What follows is a table of 11 crystals with the cubic Laves structure, each given with its lattice parameter a and bulk modulus. None of these figures was measured: they come from calculations with LDA, carried out in SIESTA.

| crystal | a (Å) | bulk modulus (GPa) |
|---|---|---|
| NaAu2 | 7.7580 | 95.45 |
| Cu2Ag | 6.7570 | 159.77 |
| Li2Y | 8.0598 | 29.18 |
| HfIr2 | 7.2684 | 310.30 |
| Li2Mg | 7.6214 | 26.76 |
| Au2Pb | 7.8860 | 128.69 |
| NaCu2 | 6.9937 | 84.12 |
| CsBi2 | 9.6046 | 35.34 |
| CaLi2 | 8.4564 | 17.47 |
| NaAg2 | 7.7492 | 67.14 |
| TiZn2 | 6.9394 | 150.08 |

The highest bulk modulus in the table belongs to HfIr2 (310.30 GPa), the lowest to CaLi2 (17.47 GPa). The table points to an inverse tendency: the lattice parameter a mostly declines as the bulk modulus grows. The trend fails for Au2Pb against Li2Mg: Au2Pb leads in bulk modulus (128.69 GPa against 26.76 GPa), but its lattice parameter a is larger (7.8860 Å against 7.6214 Å). HfIr2 and TiZn2 form another exception: HfIr2 has the higher bulk modulus (310.30 GPa against 150.08 GPa), yet its lattice parameter a of 7.2684 Å is larger than the 6.9394 Å of TiZn2. Replacing one element by its heavier neighbours in the same group does not move the bulk modulus in a single direction: NaCu2 84.12 GPa, NaAg2 67.14 GPa, NaAu2 95.45 GPa. Those 3 crystals that contain lithium average 24.47 GPa in bulk modulus, while the remaining ones average 128.86 GPa.